Calculated values of the electron affinity, ionisation energy and minimum direct gap are given below for 8 films with (11-20) faces that contain chlorine. They were obtained with HSE06@PBE, using GPAW. All calculations were performed on structures that had been relaxed with PBEsol beforehand.

| crystal | crystal structure | film | electron affinity (eV) | ionisation energy (eV) | minimum direct gap (eV) |
|---|---|---|---|---|---|
| SrClF(11-20) | P6_3/mmc | 6.2 Å | 1.183 | 7.35 | 6.166 |
| NaLiCl2(11-20) | R-3m | 9.4 Å | 1.452 | 7.37 | 5.919 |
| K2BrCl(11-20) | R-3m | 4.5 Å | 1.380 | 6.76 | 5.385 |
| Li2HCl(11-20) | R-3m | 15.0 Å | 1.508 | 6.24 | 4.874 |
| CsBiClF5(11-20) | – | 8 Å, Cl at the surface | 5.730 | 9.56 | 3.825 |
| Ca2SbCl(11-20) | P3m1 | 9.2 Å | 2.469 | 4.37 | 1.895 |
| Cd4SbPCl2(11-20) | – | 9 Å, Sb at the surface | 3.972 | 5.43 | 1.461 |
| Cd4BiPCl2(11-20) | – | 9 Å, Bi at the surface | 3.778 | 5.13 | 1.352 |

The electron affinity tends to be smaller where the minimum direct gap is larger. An exception is provided by CsBiClF5(11-20) and Cd4BiPCl2(11-20). The minimum direct gap is larger for CsBiClF5(11-20), at 3.825 eV compared with 1.352 eV, yet the electron affinity of CsBiClF5(11-20) is larger, at 5.730 eV compared with 3.778 eV. At one end of the range lies CsBiClF5(11-20), with an electron affinity of 5.730 eV, and at the other end lies SrClF(11-20), with an electron affinity of 1.183 eV.